Crystals of space group P4mm, mean nearest-neighbour distance, density and formation energy

Calculated values, MACE-MPA-0+D3(BJ) in MACE: mean nearest-neighbour distance, density and formation energy for 16 crystals of space group P4mm, one row per crystal. The mean atomic mass is fixed by the formula, so it is not part of the calculated results.

```
crystal     mean nearest-neighbour distance (Å)  mean atomic mass (u)  density (g/cm³)  formation energy (eV/atom)
Au2ICl                                   2.8364                   139            9.179                     −0.0812
Sb2IBrO2                                 2.5810                    80            6.210                     −1.2392
In2IBrO2                                 2.5315                    78            6.265                     −1.2889
CdPbO2                                   2.2692                    88            8.169                     −1.0578
Sr2ZrSnO6                                2.2189                    48            5.680                     −2.9515
CdSnO2                                   2.2098                    66            6.803                     −1.1597
Ba2TaGaN4                                2.1527                    73            7.386                     −0.9398
Cs3TaNb2O9                               2.1388                    61            5.389                     −2.6069
SrCaZr2O6                                2.1358                    41            4.610                     −3.3931
CaZr3Pb2O9                               2.1352                    58            6.536                     −2.8749
Sr2TaGaN4                                2.1007                    60            6.658                     −1.0413
BaTiO3                                   2.0973                    47            5.940                     −3.3186
Sr2ZrTiO6                                2.0851                    41            5.068                     −3.4032
ScAl2GaN4                                2.0244                    28            4.891                     −1.1731
MgSnO3                                   2.0085                    38            4.651                     −1.9518
MgTiO3                                   1.8877                    24            3.161                     −2.9110
```

The density runs from 3.161 g/cm³ for MgTiO3 up to 9.179 g/cm³ for Au2ICl. As a rough rule, a higher density comes with a higher mean atomic mass in these crystals. CdSnO2 and Sb2IBrO2 do not fit the trend: density 6.803 g/cm³ against 6.210 g/cm³, yet mean atomic mass 66 u against 80 u, so the mean atomic mass of CdSnO2 is lower. The lower density of Sb2IBrO2 comes from the space its atoms take. The volume per atom is 21.495 Å³ for Sb2IBrO2 and 16.055 Å³ for CdSnO2, which more than offsets the heavier atoms of Sb2IBrO2. I split the table: the 3 crystals that contain titanium average 4.723 g/cm³ in density, the remaining ones 6.341 g/cm³.